### Poisson's ratio, band gap and volume per atom for a set of crystals of three elements

Listed below are the Poisson's ratio, band gap and volume per atom of 8 crystals of three elements. None of the values is taken from experiment: each was calculated with SCAN, with GPAW used for the runs.

| crystal | Poisson's ratio | band gap (eV) | volume per atom (Å³) |
|---|---|---|---|
| ZrPtGe (half-Heusler) | 0.30 | 1.48 | 19.067 |
| HfNiGe (half-Heusler) | 0.25 | 0.75 | 16.101 |
| Na3AuO (Pm-3m) | 0.24 | 1.34 | 18.608 |
| ZnBeS2 (P-4m2) | 0.27 | 3.51 | 16.817 |
| HfNiSi (half-Heusler) | 0.26 | 0.91 | 15.659 |
| Li3AuO (Pm-3m) | 0.24 | 1.47 | 12.227 |
| Rb3AuO (Pm-3m) | 0.27 | 0.22 | 33.198 |
| CaLiH3 (cubic perovskite) | 0.10 | 1.78 | 9.379 |

The Poisson's ratio ranges from 0.10 for CaLiH3 to 0.30 for ZrPtGe. The volume per atom and the Poisson's ratio are seen to rise together in most cases, so that crystals with a larger volume per atom tend to show a higher Poisson's ratio. The trend does not hold for Na3AuO and HfNiSi: although Na3AuO has the larger volume per atom of the two (18.608 Å³ against 15.659 Å³), its Poisson's ratio of 0.24 is lower than the 0.26 of HfNiSi.